Listed here are 7 films that contain oxygen with their electron affinity, band gap and ionisation energy. I obtained every value from HSE12 calculations run in VASP. The geometries come from a prior relaxation with HSE06.

| crystal | crystal structure | film | electron affinity (eV) | band gap (eV) | ionisation energy (eV) |
|---|---|---|---|---|---|
| HfO2(110) | P2_1/c | 3.6 Å | 1.959 | 5.92 | 7.88 |
| GaHO2(010) | Pnma | 7.4 Å | 3.157 | 4.90 | 8.05 |
| SrO2(100) | Cmcm | 12.9 Å | 1.013 | 4.37 | 5.38 |
| Mn2As2O7(110) | C2/m | 10.4 Å | 3.549 | 3.91 | 7.46 |
| Li3AlGa2O6(010) | Cm | 13.8 Å | 3.482 | 3.78 | 7.26 |
| TaNO(110) | P2_1/c | 3.5 Å | 3.393 | 3.19 | 6.58 |
| SnO2(101) | rutile | 5.3 Å | 5.888 | 2.87 | 8.76 |

Where the electron affinity is larger, the band gap tends to be smaller. Mn2As2O7(110) goes against this. Its electron affinity is larger than that of TaNO(110) (3.549 eV against 3.393 eV), yet its band gap is larger (3.91 eV against 3.19 eV).